**Computed distance to the site's neighbours and change in volume per atom for a set of point defects in crystals that contain palladium**

This table reports calculated distance to the site's neighbours and change in volume per atom for 10 point defects in crystals that contain palladium. All values come from r2SCAN calculations performed in VASP 6.6.1.

```
crystal     crystal structure                                                                defect  mean distance to neighbours (Å)  change in volume (%)
Y3Pd4                     R-3                                                              6.25% Au                            2.981                   0.6
AgAuPd4Sn4                 Pm                                                              12.5% Sb                            2.920                   0.5
AuPd                     R-3m  Pt-doped, +0.8% biaxial strain in the (0001) plane, cell of 32 atoms                            2.837                   0.0
In7Pd3                  Im-3m                                            Cd-doped, cell of 40 atoms                            2.820                  -0.2
PdPtSiGe               Pmn2_1                                                              12.5% Ga                            2.676                  -0.3
PdIrSi2                Pmn2_1                                                                25% Zn                            2.654                   0.3
PdSbS                   P2_13                                            Sn-doped, cell of 24 atoms                            2.629                  -0.4
Rb2Pd3Se4                Fddd                                            Au-doped, cell of 36 atoms                            2.597                   0.9
LiAl2Pd               Heusler                                                              12.5% Ni                            2.536                  -1.3
PdP2                     Pa-3                                                                25% Ag                            2.505                   3.5
```

Within this set, the change in volume per atom offers no reliable guide to the distance to the site's neighbours.